## Films with (11-20) faces: calculated band gap and electron affinity

Using GPAW, we computed the band gap and electron affinity of 11 films with (11-20) faces at the HSE06@PBE level. The results are listed in the table. Structural relaxation had been carried out separately with PBEsol before the properties were computed.

```
crystal             crystal structure                    film  band gap (eV)  electron affinity (eV)
Al2O3(11-20)                     R-3c                   4.8 Å            4.7                   3.320
LiNbO3(11-20)                     R3c                   5.1 Å            5.5                   2.007
MgO(11-20)                   P6_3/mmc                  10.5 Å            4.6                   1.930
Mg2Zn2TeSe3(11-20)                  –  8 Å, Te at the surface            3.3                   3.261
GaInP2(11-20)                    P3m1                   8.0 Å            2.3                   3.488
GaAlAs2(11-20)                   P3m1                  12.0 Å            1.8                   3.800
LaYO3(11-20)                     P3m1                   7.6 Å            4.3                   1.073
Ga3AlN4(11-20)                   P3m1                   7.9 Å            3.2                   3.425
GaBN2(11-20)                      R3m                   5.8 Å            3.3                   2.891
GaInN2(11-20)                    P3m1                   6.7 Å            1.8                   4.394
MgSe(11-20)                  wurtzite                   4.2 Å            4.0                   3.046
```

A larger band gap is, for most of the crystals, accompanied by a smaller electron affinity. Comparing Al2O3(11-20) and GaBN2(11-20) shows a deviation from this behaviour, since Al2O3(11-20) combines a larger band gap (4.7 eV against 3.3 eV) with an electron affinity that is larger (3.320 eV against 2.891 eV). Among the crystals considered, GaInN2(11-20) has the largest electron affinity (4.394 eV), whereas LaYO3(11-20) has the smallest electron affinity (1.073 eV).